### Results for crystals of space group I4/mmm: volume per atom and density

For 10 crystals of space group I4/mmm, the volume per atom and density were calculated with PBE, using VASP. The results are given in the table below. Unlike the other columns, the mean atomic mass comes from the formula alone, not from the calculations.

```
crystal,mean atomic mass (u),volume per atom (Å³),density (g/cm³)
CsBi3,190,36.47,8.6
Lu,175,28.84,10.1
Hf3WSi2,129,25.16,8.5
SiSn2Se4,83,25.05,5.5
Cd,112,23.36,8.0
MgCd3S4,61,20.20,5.0
HgRu2Ge2,110,16.98,10.7
Sc3B2N,28,16.70,2.8
Ti4C,41,14.42,4.7
ZrTa2C2,95,13.28,11.9
```

At the upper end of the volume per atom values is CsBi3, with 36.47 Å³. At the lower end is ZrTa2C2, with 13.28 Å³. The mean atomic mass and the volume per atom mostly move in the same direction. A crystal with a higher mean atomic mass usually also has a larger volume per atom. One exception: HgRu2Ge2 has a higher mean atomic mass than SiSn2Se4 (110 u against 83 u), while the volume per atom of HgRu2Ge2 is smaller (16.98 Å³ against 25.05 Å³). A further exception appears for ZrTa2C2 and MgCd3S4. Although the mean atomic mass of ZrTa2C2 (95 u) is higher than that of MgCd3S4 (61 u), the volume per atom of ZrTa2C2, 13.28 Å³, is smaller than the 20.20 Å³ found for MgCd3S4.